# Volume per atom and density of crystals of two elements: calculated values

Listed below are 10 crystals of two elements with their volume per atom and density, calculated in the unnamed plane-wave code at the PBEsol+D3(BJ) level. The column of mean atomic mass is derived from the formula alone.

```
crystal,volume per atom (Å³),density (g/cm³),mean atomic mass (u)
MgSe (zinc blende),25.31,3.39,51.6
CdS (zinc blende),24.02,4.99,72.2
SnSe2 (CdI2 type),23.92,6.40,92.2
GaSb (I-4m2),21.79,7.30,95.7
BeTe (zinc blende),21.19,5.35,68.3
Ga3Se (Cu3Au type),18.85,6.35,72.0
ZnS (zinc blende),18.69,4.33,48.7
ZrSi2 (Cmcm),15.73,5.19,49.1
FePt (P4/mmm),13.08,15.93,125.5
SiO2 (P3_221),12.31,2.70,20.0
```

In most cases, a higher mean atomic mass goes with a higher density. The tendency does not hold for CdS compared with BeTe. Although the mean atomic mass of CdS is higher, at 72.2 u against 68.3 u, its density of 4.99 g/cm³ is lower than the 5.35 g/cm³ of BeTe. Although the atoms of CdS are heavier than those of BeTe, CdS is the less dense crystal. The reason is the volume per atom, 24.02 Å³ for CdS and 21.19 Å³ for BeTe. Density is mean atomic mass divided by this volume. FePt shows the highest density in the table, 15.93 g/cm³. The lowest density, 2.70 g/cm³, belongs to SiO2.